### Computed density of states near the Fermi level and work function across films that contain zirconium

The table lists density of states near the Fermi level and work function for 8 films that contain zirconium, all calculated with LDA in CP2K. The crystal structures used here come from relaxations done with PBEsol.

| crystal | crystal structure | film | DOS within 0.2 eV of the Fermi level (states/eV per atom) | work function (eV) |
|---|---|---|---|---|
| Zr2CN(110) | P4/mmm | 4.6 Å | 0.355 | 2.914 |
| ZrTiC2(010) | Pmmn | 4.8 Å | 0.699 | 4.468 |
| ZrAs(11-20) | P6_3/mmc | 5.7 Å | 0.517 | 4.289 |
| ZrNi4As2(001) | P4_2/mnm | 7.4 Å | 0.804 | 4.714 |
| ZrN(001) | rock salt | 11.4 Å | 0.343 | 2.743 |
| Zr4CuAg(100) | C2/m | 11.4 Å | 1.431 | 4.199 |
| ZrTi5N6(100) | C2/m | 19.2 Å | 0.430 | 3.411 |
| ZrTi2N3(110) | I4/mmm | 8.7 Å | 0.493 | 2.897 |

The highest density of states near the Fermi level in the table is that of Zr4CuAg(100) (1.431 states/eV per atom), the lowest that of ZrN(001) (0.343 states/eV per atom). On the whole, crystals with a higher density of states near the Fermi level also have a larger work function, though not without exception. Against the trend, Zr4CuAg(100) has a work function of 4.199 eV, smaller than the 4.468 eV of ZrTiC2(010), even though its density of states near the Fermi level of 1.431 states/eV per atom is higher than the 0.699 states/eV per atom of ZrTiC2(010). Mean density of states near the Fermi level: 0.405 states/eV per atom for the 4 crystals that contain nitrogen, 0.863 states/eV per atom for the rest.